The following table gives calculated values of defect formation energy, maximum shift of a host atom, outward shift of the neighbours and gap between filled and empty levels for 17 point defects in crystals that contain molybdenum. All calculations used PBE+D3(BJ) and were run in VASP 6.6.1.

| crystal | crystal structure | defect | defect formation energy (eV) | max. shift of a host atom (Å) | mean outward shift of neighbours (Å) | gap between filled and empty levels (eV) |
|---|---|---|---|---|---|---|
| Mo2SeS3 | P-3m1 | S-on-Se antisite, cell of 36 atoms | -0.569 | 0.03 | -0.03 | 0.60 |
| WMoTe2S2 | P3m1 | Mo-on-W antisite, cell of 24 atoms | -0.435 | 0.01 | 0.00 | 0.11 |
| WMoSe4 | P-6m2 | Mo-on-W antisite, +0.75% biaxial strain in the (0001) plane, cell of 24 atoms | -0.389 | 0.01 | 0.00 | 0.76 |
| MoSeS | P-6m2 | Se-on-S antisite, cell of 24 atoms | 0.454 | 0.03 | 0.03 | 0.70 |
| Mo2TeSe3 | Pmm2 | Se vacancy (site 3 of 3), cell of 23 atoms | 3.350 | 0.07 | -0.04 | 0.08 |
| W3MoS8 | P-6m2 | S vacancy (site 1 of 4), cell of 47 atoms | 3.453 | 0.05 | -0.05 | 0.40 |
| Mo2TeS3 | P3m1 | S vacancy (site 2 of 3), cell of 23 atoms | 3.541 | 0.06 | -0.01 | 0.00 |
| WMoSe2S2 | P3m1 | S vacancy (site 4 of 4), cell of 35 atoms | 3.598 | 0.04 | -0.04 | 0.18 |
| Mo4TeSe4S3 | Pm | Mo vacancy (next to 3 S, 1 Se and 2 Te), cell of 23 atoms | 4.572 | 0.21 | -0.06 | 0.00 |
| WMoTeSe3 | P3m1 | Te-on-Mo antisite, cell of 24 atoms | 4.904 | 0.18 | 0.14 | 0.03 |
| Mo2Se3S | P3m1 | Mo vacancy (next to 6 Se), −1% biaxial strain in the (0001) plane, cell of 23 atoms | 5.093 | 0.10 | -0.09 | 0.00 |
| Mo4Se3S5 | P3m1 | Mo vacancy (site 2 of 4), cell of 35 atoms | 5.194 | 0.12 | -0.11 | 0.00 |
| Mo4Se7S | Cm | Mo vacancy (site 3 of 4), cell of 23 atoms | 5.285 | 0.51 | -0.02 | 0.00 |
| W3MoSe4S4 | Pm | Se-on-W antisite (site 1 of 3), cell of 24 atoms | 5.493 | 0.15 | 0.07 | 0.03 |
| W2Mo2Se3S5 | Pm | S-on-Mo antisite (next to 5 S and 1 Se), cell of 24 atoms | 5.586 | 0.09 | 0.02 | 0.00 |
| WMo3S8 | Pmm2 | S-on-Mo antisite (site 3 of 3), cell of 24 atoms | 5.929 | 0.06 | 0.02 | 0.05 |
| WMoS4 | R3m | S-on-W antisite, cell of 24 atoms | 6.279 | 0.15 | 0.03 | 0.00 |

As a rule, though not without exception, a crystal with a larger gap between filled and empty levels has a smaller maximum shift of a host atom. An exception: the Te-on-Mo antisite in WMoTeSe3 has a larger gap between filled and empty levels than the S vacancy in Mo2TeS3 (0.03 eV and 0.00 eV), but the maximum shift of a host atom of the Te-on-Mo antisite in WMoTeSe3, 0.18 Å, is larger than that of the S vacancy in Mo2TeS3, 0.06 Å. The defects carry no charge. Atoms added or removed are exchanged with the pure elements.